The table lists shear modulus, elastic constant C11 and longitudinal speed of sound for 13 crystals of space group P3m1, calculated with PET-OMat-S in UPET 0.3.1.

| crystal | shear modulus (GPa) | C11 (GPa) | longitudinal speed of sound (km/s) |
|---|---|---|---|
| VMoP2 | 130.1 | 282.4 | 7.6 |
| Nb2Cr2SiC3 | 111.3 | 338.6 | 7.4 |
| NbMoSiC | 95.2 | 286.0 | 6.9 |
| Ga3InN4 | 86.3 | 265.0 | 6.5 |
| Ta3Nb5C8 | 95.8 | 432.9 | 6.4 |
| MnFe2Co | 129.2 | 294.9 | 5.7 |
| Al3SbAs2 | 34.0 | 107.8 | 5.2 |
| AlIn2AsP2 | 31.6 | 106.4 | 4.9 |
| EuSnN2 | 18.7 | 111.9 | 4.0 |
| MnCoPt2 | 44.6 | 250.5 | 3.9 |
| Ga3BiSbP | 25.7 | 82.0 | 3.8 |
| Mg2HgTe2S | 14.4 | 60.5 | 3.5 |
| Hg6TeSeS4 | 14.4 | 61.6 | 2.9 |

Of all entries, VMoP2 has the highest longitudinal speed of sound (7.6 km/s) and Hg6TeSeS4 the lowest longitudinal speed of sound (2.9 km/s). There is a tendency for the shear modulus to be higher in crystals whose longitudinal speed of sound is higher. The tendency does not hold for NbMoSiC and MnFe2Co. The longitudinal speed of sound of NbMoSiC is higher, at 6.9 km/s against 5.7 km/s, but its shear modulus is lower: 95.2 GPa against 129.2 GPa. For the 3 crystals that contain niobium, the mean longitudinal speed of sound is 6.9 km/s. For all other crystals it is 4.8 km/s. Not all of the crystals listed here are necessarily possible to make, and calculations of this kind cannot tell. Some exist only on paper.